### Table: distance to the site's neighbours, change in volume per atom and gap between filled and empty levels for point defects in crystals that contain strontium

Runs with r2SCAN+rVV10 in the unnamed plane-wave code give the distance to the site's neighbours, change in volume per atom and gap between filled and empty levels of 10 point defects in crystals that contain strontium shown below.

```
crystal       crystal structure                      defect  mean distance to neighbours (Å)  change in volume (%)  gap between filled and empty levels (eV)
BaSr2MgGe2O8              P-3m1   P-doped, cell of 28 atoms                            2.163                  4.47                                      0.00
Sr2NbAlO6                 Fm-3m   S-doped, cell of 40 atoms                            2.232                  3.76                                      2.92
Sr4SnO6                    R-3c  Bi-doped, cell of 44 atoms                            2.242                  1.66                                      0.46
Sr3Ti2O7                 I4/mmm   S-doped, cell of 48 atoms                            2.322                  2.66                                      1.86
BaSrTi2O6                   R3m  Cl-doped, cell of 30 atoms                            2.441                  3.76                                      0.00
SrCuAs                 P6_3/mmc  Zn-doped, cell of 24 atoms                            2.464                  0.96                                      0.00
SrBi2O4                    C2/m                     6.25% S                            2.466                  8.76                                      2.94
SrLu2O4                    Cmcm  Ca-doped, cell of 28 atoms                            2.484                 −1.29                                      3.39
SrAlGaS4                 P4/nbm  Hg-doped, cell of 28 atoms                            2.500                  0.51                                      0.00
SrS3                       Aea2                    12.5% Lu                            3.007                 −2.73                                      0.00
```

The table shows no consistent connection between change in volume per atom and gap between filled and empty levels. Splitting the table gives a mean gap between filled and empty levels of 1.65 eV for the 7 crystals that contain oxygen and 0.00 eV for the rest.